Density and minimum direct gap for a set of crystals that contain lead

This table gives the density and minimum direct gap of 11 crystals that contain lead. The figures were calculated, using r2SCAN within the unnamed code.

| crystal | structure | density (g/cm³) | minimum direct gap (eV) |
|---|---|---|---|
| SnPb3Te4 | Cmmm | 7.577 | 0.6 |
| Pb2SeS | P4/mmm | 7.747 | 0.6 |
| CdPb2Cl6 | I4/mmm | 5.062 | 3.2 |
| SnPb3Te2Se2 | R3m | 7.582 | 0.6 |
| BaSrPb2O6 | Cmmm | 7.964 | 0.4 |
| ZnPbO3 | R-3 | 8.676 | 0.4 |
| Pb2SeS | P2/m | 7.780 | 0.6 |
| NiPbO2 | Cmcm | 8.022 | 1.0 |
| Li2Nb2PbO7 | I4/mmm | 6.066 | 2.7 |
| SrTi2PbO6 | Pmm2 | 6.532 | 2.6 |
| Ca3PbSe4 | Pmmm | 4.919 | 2.4 |

There is a tendency, rather than a strict rule, for a higher density to accompany a smaller minimum direct gap. One case running against this is NiPbO2, whose density (8.022 g/cm³) exceeds that of SnPb3Te4 (7.577 g/cm³) while its minimum direct gap (1.0 eV) is larger than that of SnPb3Te4 (0.6 eV). Another counter-example is given by Li2Nb2PbO7 and Ca3PbSe4. Although Li2Nb2PbO7 has a higher density (6.066 g/cm³, against 4.919 g/cm³ for Ca3PbSe4), its minimum direct gap of 2.7 eV is larger than the 2.4 eV found for Ca3PbSe4.